# Results for crystals of space group P31m that contain chlorine: lattice parameter c, mean nearest-neighbour distance, band gap and formation energy

For 6 crystals of space group P31m that contain chlorine, the table shows the lattice parameter c, mean nearest-neighbour distance, band gap and formation energy. These were obtained from PBEsol calculations in GPAW.

\begin{tabular}{lrrrr}
\hline
crystal & c (Å) & mean nearest-neighbour distance (Å) & band gap (eV) & formation energy (eV/atom) \\
\hline
NaCu3Ag2Cl6 & 6.815 & 2.3552 & 0.562 & -0.62 \\
Na2Cu3AgCl6 & 6.812 & 2.3714 & 0.795 & -0.84 \\
Ca6Bi3Br2Cl & 7.516 & 2.9453 & 1.021 & -1.34 \\
Ca6Sb3Br2Cl & 7.492 & 2.9286 & 1.419 & -1.44 \\
Ca6As3Br2Cl & 7.435 & 2.8514 & 1.724 & -1.59 \\
Ca6P3Br2Cl & 7.411 & 2.8085 & 1.891 & -1.61 \\
\hline
\end{tabular}

At the top of the range in formation energy stands NaCu3Ag2Cl6, with -0.62 eV/atom. At the bottom stands Ca6P3Br2Cl, with -1.61 eV/atom. The crystal first in the order by band gap is last in the order by formation energy, and so on for all of them. Along Ca6P3Br2Cl -1.61 eV/atom, Ca6As3Br2Cl -1.59 eV/atom, Ca6Sb3Br2Cl -1.44 eV/atom, Ca6Bi3Br2Cl -1.34 eV/atom, one element is replaced by the next one down its group. Each step raises the formation energy.

PBEsol usually gives band gaps that are smaller than measured.